**Calculated minimum direct gaps for crystals of four elements**

Using VASP 6.6.1 and mBJ, the minimum direct gaps were calculated for 13 crystals of four elements, as listed in the table below. Each crystal structure had first been relaxed with PBE, and these calculations build on that. The mean atomic mass needs no calculation, since the formula alone fixes it.

```
crystal             mean atomic mass (u)  minimum direct gap (eV)
BaSrTi2O6 (Amm2)                      42                      3.3
Zn2Hg2TeSe3 (Fmm2)                   112                      0.9
YAl2In2N5 (Cm)                        44                      2.3
ZnCd3Te2Se2 (P3m1)                   102                      1.4
LuAgSO (I-4m2)                        83                      2.5
Cd6Te2SeS3 (P3m1)                     92                      1.1
Cd5TeSeS3 (Imm2)                      86                      1.7
Li2SbOF5 (P3_1)                       27                      4.6
ZrHf2TiO8 (P-42m)                     52                      4.4
RbLiTa2O6 (Amm2)                      55                      4.1
YAl2GaN4 (Cmmm)                       34                      3.0
SiSnN2O (Cc)                          38                      3.6
ScTaGe2O6 (Fm-3m)                     47                      2.6
```

Looking at the minimum direct gap, Zn2Hg2TeSe3 is at the low end of the table with 0.9 eV and Li2SbOF5 at the high end with 4.6 eV. In general, where the mean atomic mass is higher, the minimum direct gap is smaller, with some exceptions. ZrHf2TiO8 and YAl2GaN4 go against this: ZrHf2TiO8 has a mean atomic mass of 52 u and YAl2GaN4 one of 34 u, but the minimum direct gap is 4.4 eV for ZrHf2TiO8 and 3.0 eV for YAl2GaN4, so that of ZrHf2TiO8 is larger. RbLiTa2O6 and YAl2In2N5 are a further exception. RbLiTa2O6 has the higher mean atomic mass (55 u against 44 u), yet its minimum direct gap is larger (4.1 eV against 2.3 eV). For the 4 crystals that contain selenium, the mean minimum direct gap is 1.3 eV, while the other crystals average 3.4 eV. Not every crystal here has necessarily been made. Calculations like these cannot tell which ones can be, and some exist only on paper.